Calculated band gaps of crystals of space group P4mm that contain oxygen

Below are 11 crystals of space group P4mm that contain oxygen. The band gaps in the table come from LDA (VWN) calculations run in FLEUR. These runs start from structures that had already been relaxed with PBE+D3(BJ). The mean atomic mass is given by the composition, so it does not come out of the calculations.

```
crystal  band gap (eV)  mean atomic mass (u)
GaCuO2           0.000                  41.3
CuSnO2           0.000                  53.6
CuBiO2           0.000                  76.1
AuBiO2           0.000                 109.5
SnPbO2           0.605                  89.5
KBiO2            0.761                  70.0
NaBiO2           0.953                  66.0
ZnSnO2           1.440                  54.0
MgSnO2           1.466                  43.8
LiBiO2           1.512                  62.0
MgPbO2           1.623                  65.9
```

For LiBiO2 1.512 eV, NaBiO2 0.953 eV, KBiO2 0.761 eV, where only one element moves down the group, the band gap goes down each time. In this table the band gap and the mean atomic mass show no clear relation. For the 3 crystals that contain copper, the mean band gap comes to 0.000 eV, compared with 1.045 eV for all other entries.